**Computed values: elastic constant C12 and minimum optical phonon frequency of crystals that contain magnesium**

Below you will find 13 crystals that contain magnesium. Their elastic constant C12 and minimum optical phonon frequency were calculated with PET-MAD-S 1.6, and UPET was the program used. The mean atomic mass in the table is not a calculated result. It follows directly from the chemical formula.

<table>
<tr><th>crystal</th><th>mean atomic mass (u)</th><th>C12 (GPa)</th><th>min. optical phonon at Γ (cm⁻¹)</th></tr>
<tr><td>MgCdAuSn (F-43m)</td><td>113.1</td><td>67.1</td><td>30</td></tr>
<tr><td>MgCd4Se5 (I-4m2)</td><td>86.9</td><td>28.5</td><td>36</td></tr>
<tr><td>MgHg2AsP (P3m1)</td><td>106.3</td><td>61.8</td><td>36</td></tr>
<tr><td>Li4MgHg2Ge (R3m)</td><td>65.7</td><td>26.4</td><td>43</td></tr>
<tr><td>YMg2 (P6/mmm)</td><td>45.8</td><td>18.5</td><td>60</td></tr>
<tr><td>Mg2Pb (CdI2 type)</td><td>85.3</td><td>26.7</td><td>63</td></tr>
<tr><td>Rb2Mg2SbP (P4mm)</td><td>62.0</td><td>6.5</td><td>65</td></tr>
<tr><td>Ca2MgF6 (P-3m1)</td><td>24.3</td><td>74.2</td><td>75</td></tr>
<tr><td>MgS (wurtzite)</td><td>28.2</td><td>47.7</td><td>89</td></tr>
<tr><td>Mg4As2O9 (P-3c1)</td><td>26.1</td><td>113.0</td><td>99</td></tr>
<tr><td>Li6MgCl8 (Fm-3m)</td><td>23.3</td><td>19.4</td><td>112</td></tr>
<tr><td>MgZrN2 (P3m1)</td><td>35.9</td><td>111.0</td><td>153</td></tr>
<tr><td>MgAl (P4/mmm)</td><td>25.6</td><td>26.7</td><td>211</td></tr>
</table>

Among these crystals, Mg4As2O9 has the highest elastic constant C12 (113.0 GPa). The lowest value, 6.5 GPa, is found for Rb2Mg2SbP. Next, look at minimum optical phonon frequency against elastic constant C12. Here the values do not follow any clear pattern.